The entries in the table are the density and mean nearest-neighbour distance of 8 crystals that contain arsenic, computed with CHGNet 0.3.0 in the chgnet package. The mean atomic mass is simply obtained from the formula, whereas the other values come from the calculations.

```
crystal     structure  mean atomic mass (u)  density (g/cm³)  mean nearest-neighbour distance (Å)
NiAs        NiAs type                  66.8            7.720                                2.448
Nb6AsP5            C2                  65.6            6.630                                2.542
BaFe2As2       I4/mmm                  79.8            6.582                                2.543
InB3As4         P-43m                  55.9            5.370                                2.205
In4SbAs3        P-43m                 100.7            5.368                                2.705
Sc2AsTe          R-3m                  73.1            5.232                                2.794
AlGa3Sb3As       Amm2                  84.5            5.010                                2.591
MgBe2As2        P-3m1                  38.4            3.938                                2.363
```

- The mean nearest-neighbour distance ranges from 2.205 Å for InB3As4 to 2.794 Å for Sc2AsTe.
- As a rule, though not always, a crystal with a larger mean nearest-neighbour distance also has a higher mean atomic mass.
- The trend does not hold for Sc2AsTe and AlGa3Sb3As. With 2.794 Å, Sc2AsTe has the larger mean nearest-neighbour distance (against 2.591 Å for AlGa3Sb3As), but its mean atomic mass is lower: 73.1 u against 84.5 u.